## Table of formation energy, density and volume per atom for crystals that contain selenium

Using SIESTA with PBEsol+D3(BJ), we calculated the formation energy, density and volume per atom for 19 crystals that contain selenium. The table shows what came out.

| crystal | formation energy (eV/atom) | density (g/cm³) | volume per atom (Å³) |
|---|---|---|---|
| Na4Mg2SeS3 (Fmm2) | -1.21 | 2.15 | 24.4 |
| Mg2SeS (P3m1) | -1.35 | 2.75 | 24.1 |
| Mg6Cd2SeS7 (Cm) | -1.27 | 3.01 | 23.2 |
| Cs4SeS4 (P-43m) | -0.99 | 3.91 | 34.9 |
| Ca4TeSe3 (Pm-3m) | -2.07 | 4.21 | 25.9 |
| Ca4Te3Se (Pm-3m) | -1.84 | 4.51 | 28.7 |
| AlCdAsSe (R3m) | -0.43 | 4.93 | 24.7 |
| Cd4SeS3 (Cm) | -0.62 | 5.14 | 25.2 |
| In2SeS (Cm) | -0.54 | 5.34 | 26.5 |
| Zn4Te2SeS (P-42m) | -0.35 | 5.39 | 24.2 |
| In4TeSe2S (Pm) | -0.43 | 5.55 | 29.1 |
| In4Se3S (P3m1) | -0.50 | 5.58 | 27.1 |
| GaCuSe2 (I-42d) | -0.33 | 5.63 | 21.5 |
| ZnCd4Se5 (I-4m2) | -0.48 | 5.65 | 26.7 |
| Zn3HgTe2Se2 (P3m1) | -0.21 | 6.31 | 26.6 |
| ZnHgSe2 (P-4m2) | -0.32 | 7.16 | 24.6 |
| BiSbSe2 (P3m1) | -0.31 | 7.52 | 27.0 |
| Hg5SeS4 (I-4m2) | -0.28 | 7.87 | 25.5 |
| Bi2Se3 (R-3m) | -0.42 | 8.00 | 27.2 |

Of the crystals in the table, Zn3HgTe2Se2 has the highest formation energy, at -0.21 eV/atom, and Ca4TeSe3 has the lowest formation energy, at -2.07 eV/atom. Crystals with a higher density mostly have a higher formation energy as well. The tendency does not hold everywhere. Compare Ca4TeSe3 and Na4Mg2SeS3: the density is 4.21 g/cm³ for Ca4TeSe3 and 2.15 g/cm³ for Na4Mg2SeS3, while the formation energy is -2.07 eV/atom for Ca4TeSe3 and -1.21 eV/atom for Na4Mg2SeS3, so the formation energy of Ca4TeSe3 is lower. ZnCd4Se5 and Zn4Te2SeS are another exception: ZnCd4Se5 has the higher density (5.65 g/cm³ against 5.39 g/cm³), yet its formation energy is lower, at -0.48 eV/atom compared with -0.35 eV/atom. If we split the table, the 3 crystals that contain magnesium come to a mean formation energy of -1.28 eV/atom, compared with -0.63 eV/atom for the others.